# Crystals that contain germanium and their calculated band gap and effective electron mass

The table below gives the band gap and effective electron mass of 11 crystals that contain germanium, as calculated with PBEsol in VASP.

| crystal | structure | band gap (eV) | electron mass (mₑ) |
|---|---|---|---|
| GePbN2O | Cm | 0.395 | 0.23 |
| Cd2GeO4 | I-42d | 1.041 | 0.21 |
| NbCoGe | half-Heusler | 1.085 | 0.24 |
| MgGeAsP | I2_12_12_1 | 1.157 | 0.16 |
| Hf3Ge3N8 | C2 | 1.677 | 0.61 |
| Si7GeC8 | P3m1 | 1.860 | 0.36 |
| MgIn2GeO6 | R3 | 2.019 | 0.23 |
| BaGe2O5 | P-1 | 2.279 | 0.32 |
| CaGeSnO5 | C2/c | 2.634 | 0.34 |
| GeO2 | P3_121 | 3.367 | 0.40 |
| ZrGeO4 | I4_1/a | 3.913 | 0.85 |

In general, a larger band gap is accompanied by a larger effective electron mass, though the relation is not strict. An exception is found in BaGe2O5 and Hf3Ge3N8. The band gap of BaGe2O5 is larger (2.279 eV against 1.677 eV), but its effective electron mass, at 0.32 mₑ, is smaller than that of Hf3Ge3N8, at 0.61 mₑ. At the upper end of the range in effective electron mass stands ZrGeO4, with 0.85 mₑ. At the lower end stands MgGeAsP, with 0.16 mₑ.